Density of states near the Fermi level and Fermi velocity for crystals of three elements

The data set covers 16 crystals of three elements. Their density of states near the Fermi level and Fermi velocity are computed values, from LDA calculations run in ABINIT 10.8.3. Before these calculations, all geometries had been optimised using r2SCAN. The column giving mean atomic mass is obtained from each formula and is not an outcome of the calculations.

| crystal | DOS within 0.2 eV of the Fermi level (states/eV per atom) | mean Fermi velocity (×10⁵ m/s) | mean atomic mass (u) |
|---|---|---|---|
| TiNbN2 (Pmm2) | 0.62 | 2.796 | 42 |
| WMoN2 (P-6m2) | 0.53 | 6.178 | 77 |
| ZrVN2 (R-3m) | 0.50 | 4.282 | 43 |
| MgSiSb2 (P3m1) | 0.42 | 3.317 | 74 |
| TaSiC2 (P-4m2) | 0.53 | 4.033 | 58 |
| SiSnC2 (Pmm2) | 0.32 | 5.981 | 43 |
| TaMoN2 (P-6m2) | 0.46 | 4.788 | 76 |
| NbAlRh2 (P4/mmm) | 0.55 | 5.644 | 81 |
| VMoN2 (P-6m2) | 0.47 | 4.237 | 44 |
| ScInTe2 (R-3m) | 0.24 | 2.576 | 104 |
| Ag2HN (R3m) | 0.20 | 2.074 | 58 |
| MgSiAs2 (P3m1) | 0.23 | 2.814 | 51 |
| ZnCuTe2 (P3m1) | 0.50 | 4.634 | 96 |
| ZrTiN2 (R-3m) | 0.40 | 6.664 | 42 |
| TaSiC2 (Pmm2) | 0.35 | 3.820 | 58 |
| ZnCuO2 (P3m1) | 0.70 | 2.098 | 40 |

The Fermi velocity of a crystal here gives little indication of its density of states near the Fermi level. Ag2HN and ZnCuO2 have nearly the same Fermi velocity (2.074 ×10⁵ m/s and 2.098 ×10⁵ m/s) but clearly different values of density of states near the Fermi level (0.20 states/eV per atom and 0.70 states/eV per atom).